Calculated defect formation energy, outward shift of the neighbours and density of states near the Fermi level for a set of point defects in crystals that contain niobium

Tabulated are calculated defect formation energy, outward shift of the neighbours and density of states near the Fermi level (rev-vdW-DF2, VASP 6.6.1) for 6 point defects in crystals that contain niobium.

```
crystal,crystal structure,defect,defect formation energy (eV),mean outward shift of neighbours (Å),DOS within 0.4 eV of the Fermi level (states/eV per atom)
NbSe2,P6_3/mmc,"Nb vacancy, cell of 23 atoms",1.6,0.006,0.6
NbW3Se8,Pmm2,"W vacancy (site 3 of 3), cell of 23 atoms",3.4,0.038,0.3
NbWTe2Se2,P3m1,"W-on-Te antisite (next to 3 W), cell of 24 atoms",4.3,-0.210,0.6
Nb2Mo2Se7S,P3m1,"Mo-on-Se antisite (site 1 of 7), cell of 36 atoms",4.7,-0.161,0.5
NbWTeSe3,P3m1,"Nb vacancy, cell of 23 atoms",4.2,0.041,0.4
Nb2WMoSe8,Pmm2,"Nb vacancy (site 1 of 2), cell of 23 atoms",4.8,0.036,0.5
```

A larger outward shift of the neighbours tends to go with a lower density of states near the Fermi level. An exception is the Nb vacancy in NbSe2: its outward shift of the neighbours is larger than that of the Mo-on-Se antisite in Nb2Mo2Se7S (0.006 Å against -0.161 Å), yet its density of states near the Fermi level is higher (0.6 states/eV per atom against 0.5 states/eV per atom).